Listed below are the calculated band gaps of 8 crystals that contain fluorine. The calculations were done with r2SCAN in GPAW. The crystal structures used here had been relaxed beforehand with PBEsol. No calculation is needed for the mean atomic mass, which follows from the formula.

```
crystal   structure  band gap (eV)  mean atomic mass (u)
AlF3      ReO3 type            8.6                    21
AlGa2F9       P-3m1            6.1                    28
KAsF6          R-3m            5.9                    29
GaF3      ReO3 type            5.2                    32
KAlAgF5        Pmmm            3.8                    34
GeF2     P2_12_12_1            4.4                    37
MgCdNF         P3m1            0.0                    42
PbF2       P4_12_12            4.6                    82
```

In most cases, a higher mean atomic mass goes together with a smaller band gap. PbF2 is an exception to this trend: its mean atomic mass is higher than that of KAlAgF5 (82 u against 34 u), yet its band gap is larger (4.6 eV against 3.8 eV). Among the crystals in the table, AlF3 has the largest band gap (8.6 eV) and MgCdNF has the smallest band gap (0.0 eV). Averaged over the 3 crystals that contain aluminium, the band gap is 6.2 eV. For the others, the mean is 4.0 eV.